**Crystals of space group Cc: calculated longitudinal speed of sound and bulk modulus**

Using VASP with PBE, we obtained the longitudinal speed of sound and bulk modulus of 11 crystals of space group Cc, listed below. Mean atomic masses are taken from the chemical formulas rather than from the calculations.

```
crystal  longitudinal speed of sound (km/s)  mean atomic mass (u)  bulk modulus (GPa)
TiSiN2O                                 7.9                 23.99                 112
ZrSiN2O                                 7.4                 32.66                 126
SiSnN2O                                 5.8                 38.16                  74
HfGeN2O                                 4.9                 59.03                  91
GaCuSeS                                 4.7                 61.08                  67
ZnSnAsP                                 4.6                 72.50                  59
AlAgSeS                                 4.4                 61.47                  57
SnCO4                                   4.3                 32.45                  43
SnSiO4                                  3.7                 35.13                  21
AlGaSe3                                 3.6                 66.72                  27
LiPSe2                                  3.2                 48.96                  19
```

The bulk modulus and the longitudinal speed of sound broadly rise together: where the bulk modulus is higher, the longitudinal speed of sound is mostly higher. Compare ZrSiN2O and TiSiN2O: the bulk modulus is higher for ZrSiN2O (126 GPa against 112 GPa), while the longitudinal speed of sound of ZrSiN2O is lower (7.4 km/s against 7.9 km/s). The bulk modulus ranges from 19 GPa for LiPSe2 to 126 GPa for ZrSiN2O.